Calculated values of density, mean nearest-neighbour distance and band gap for 10 crystals of four elements follow. Method: r2SCAN. Program: VASP. Mean atomic mass is taken from the formula, not from the calculations.

| crystal | structure | density (g/cm³) | mean nearest-neighbour distance (Å) | mean atomic mass (u) | band gap (eV) |
|---|---|---|---|---|---|
| MnFeNi3Pd3 | P-4m2 | 9.745 | 2.566 | 76 | 0.00 |
| NbSnPb2O6 | P4mm | 8.270 | 2.088 | 72 | 0.00 |
| Zr7HfC3N5 | Cm | 7.743 | 2.287 | 58 | 0.00 |
| GaIn2SbAs2 | Imm2 | 5.535 | 2.556 | 95 | 0.16 |
| ZrSi2SnO8 | Pm | 5.410 | 1.859 | 33 | 2.57 |
| Al2Ga5In3Sb10 | Pm | 5.297 | 2.681 | 98 | 0.28 |
| NaLaZr2O6 | P4/mmm | 5.247 | 2.216 | 44 | 3.70 |
| Ba2ZrHfS6 | P2_1/c | 4.926 | 2.654 | 74 | 1.45 |
| CaMgNi4O8 | I-4 | 4.779 | 1.894 | 31 | 0.44 |
| NaCuH2S2 | Pccm | 2.593 | 1.760 | 25 | 2.07 |

Al2Ga5In3Sb10 (5.297 g/cm³) and NaLaZr2O6 (5.247 g/cm³) match in density. Their band gap differs: 0.28 eV for Al2Ga5In3Sb10, 3.70 eV for NaLaZr2O6. In most cases, the band gap is smaller where the density is higher.

ZrSi2SnO8 has a higher density than CaMgNi4O8 (5.410 g/cm³ against 4.779 g/cm³). Its band gap is nevertheless larger: 2.57 eV against 0.44 eV. The 4 crystals that contain zirconium have a mean band gap of 1.93 eV, the others one of 0.49 eV.